# Calculated maximum atomic spin moments of crystals of space group C2/m

Using VASP with r2SCAN0, maximum atomic spin moments were computed for 6 crystals of space group C2/m, and these values make up the table below. Structural relaxation was not part of these runs: it had been done before with rev-vdW-DF2. The mean atomic mass is not a calculated result: it follows directly from the formula.

\begin{tabular}{lrr}
\hline
crystal & mean atomic mass (u) & max. spin moment of an atom (μB) \\
\hline
MnPO3 & 26.78 & 4.61 \\
MnCl2 & 41.95 & 4.59 \\
MnPSe3 & 64.56 & 4.51 \\
MnPS3 & 36.42 & 4.51 \\
MnPTe3 & 93.74 & 3.98 \\
CoCl2 & 43.28 & 2.72 \\
\hline
\end{tabular}

Reading down the column, MnPO3 has the largest maximum atomic spin moment, 4.61 μB, and CoCl2 the smallest, 2.72 μB. If the rows are compared pairwise, the one with the higher mean atomic mass usually has the smaller maximum atomic spin moment. Compare MnCl2 with MnPS3. With 41.95 u against 36.42 u, MnCl2 has the higher mean atomic mass, and still its maximum atomic spin moment is larger: 4.59 μB against 4.51 μB.